## Results for point defects in crystals that contain oxygen: change in volume per atom and density of states near the Fermi level

For 11 point defects in crystals that contain oxygen, I calculated the change in volume per atom and density of states near the Fermi level with PBEsol in the unnamed code, and the results are in the table below.

| crystal | crystal structure | defect | change in volume (%) | DOS within 0.4 eV of the Fermi level (states/eV per atom) |
|---|---|---|---|---|
| BaBiO3 | C2/m | 12.5% As | −2.65 | 0.046 |
| MnNi3O4 | P2/m | Fe-doped, cell of 32 atoms | −0.28 | 0.378 |
| Ti5VO10 | Amm2 | 5% N | −0.87 | 0.541 |
| Hf6O | P-31c | 12.5% C | 0.31 | 0.597 |
| VO2 | P4_2/mnm | 25% Co | −3.13 | 0.517 |
| IrO2 | rutile | 3.12% C | 0.41 | 0.460 |
| ReO3 | P6_322 | 8.33% Nb, +1.5% biaxial strain in the (0001) plane | 0.67 | 0.252 |
| Hf2CO | R-3m | 14.3% S | 2.73 | 0.327 |
| Sr2TiNbO6 | P4/mmm | Hf-doped, cell of 40 atoms | 2.03 | 0.214 |
| MoSeO | P2_13 | 25% In | 7.69 | 0.640 |
| MgCu2O3 | Pmmn | 16.7% F | 3.85 | 0.458 |

I can't see any clear relation between the density of states near the Fermi level and the change in volume per atom in this table. MoSeO with 25% In has the highest density of states near the Fermi level in the table, at 0.640 states/eV per atom, and BaBiO3 with 12.5% As the lowest, at 0.046 states/eV per atom.